What follows is a table of 7 crystals with the half-Heusler structure that contain germanium together with their elastic constant C44 and Young's modulus, each value calculated with LDA in Quantum ESPRESSO 7.5.

| crystal | C44 (GPa) | Young's modulus (GPa) |
|---|---|---|
| AlCuGe | 15.78 | 29.6 |
| BaMgGe | 4.70 | 29.9 |
| SrMgGe | 15.00 | 55.9 |
| CaMgGe | 28.20 | 81.3 |
| LiAlGe | 59.75 | 126.6 |
| ZrPdGe | 78.03 | 164.0 |
| ZrPtGe | 81.25 | 177.3 |

Looking at the Young's modulus column, ZrPtGe stands at the top with 177.3 GPa, whereas AlCuGe, at 29.6 GPa, has the lowest Young's modulus of the table. For most pairs of crystals in the table, the one whose Young's modulus is higher also has the higher elastic constant C44. A counterexample appears with BaMgGe and AlCuGe: with 29.9 GPa against 29.6 GPa, BaMgGe has the higher Young's modulus, and still its elastic constant C44 is lower, at 4.70 GPa compared with 15.78 GPa. A mean Young's modulus of 55.7 GPa is found for the 3 crystals that contain magnesium, and one of 124.4 GPa for the remaining crystals.